## Computed values for oxygen vacancies: outward shift of the neighbours, density of states near the Fermi level, maximum shift of a host atom and defect formation energy

Here is what I got for 7 oxygen vacancies. The table lists their outward shift of the neighbours, density of states near the Fermi level, maximum shift of a host atom and defect formation energy, all calculated with LDA in VASP 6.6.1.

\begin{tabular}{lrrrrrr}
\hline
crystal & crystal structure & defect & mean outward shift of neighbours (Å) & DOS within 0.4 eV of the Fermi level (states/eV per atom) & max. shift of a host atom (Å) & defect formation energy (eV) \\
\hline
Hf2TiWO8 & Cmmm & O vacancy (next to 2 Hf and 1 Ti), cell of 23 atoms & 0.0 & 0.5 & 0.13 & 7.2 \\
SrRuO3 & Cmcm & O vacancy (5-fold site), cell of 29 atoms & 0.0 & 0.6 & 0.12 & 4.2 \\
TiNbO4 & P-42\_1m & O vacancy (next to 1 Nb and 2 Ti), cell of 23 atoms & 0.1 & 0.6 & 0.25 & 6.6 \\
ReWO6 & P4/mmm & O vacancy (next to 1 Re and 1 W), cell of 31 atoms & 0.1 & 0.3 & 0.25 & 4.4 \\
LiInO & Cmmm & O vacancy, −0.8\% biaxial strain in the (110) plane, cell of 23 atoms & 0.2 & 0.2 & 0.21 & 2.5 \\
InFeO3 & P6\_3/mmc & O vacancy (3-fold site), cell of 29 atoms & 0.2 & 0.5 & 0.22 & 3.3 \\
ZnCuO2 & P3m1 & O vacancy (next to 3 Cu and 1 Zn), cell of 35 atoms & 0.5 & 0.5 & 0.79 & 2.4 \\
\hline
\end{tabular}

Of all the entries, the O vacancy in ZnCuO2 comes out with the largest maximum shift of a host atom (0.79 Å), while the smallest maximum shift of a host atom belongs to the O vacancy in SrRuO3 (0.12 Å). I see a tendency for a larger maximum shift of a host atom to come with a larger outward shift of the neighbours, with a few entries that don't follow it. One case that doesn't fit is the O vacancy in TiNbO4 compared with the O vacancy in LiInO. The maximum shift of a host atom of the O vacancy in TiNbO4 is 0.25 Å and that of the O vacancy in LiInO is 0.21 Å, but the outward shift of the neighbours of the O vacancy in TiNbO4 (0.1 Å) is smaller than the 0.2 Å of the O vacancy in LiInO. Each defect is neutral, and its energy assumes atoms are exchanged with the pure elements.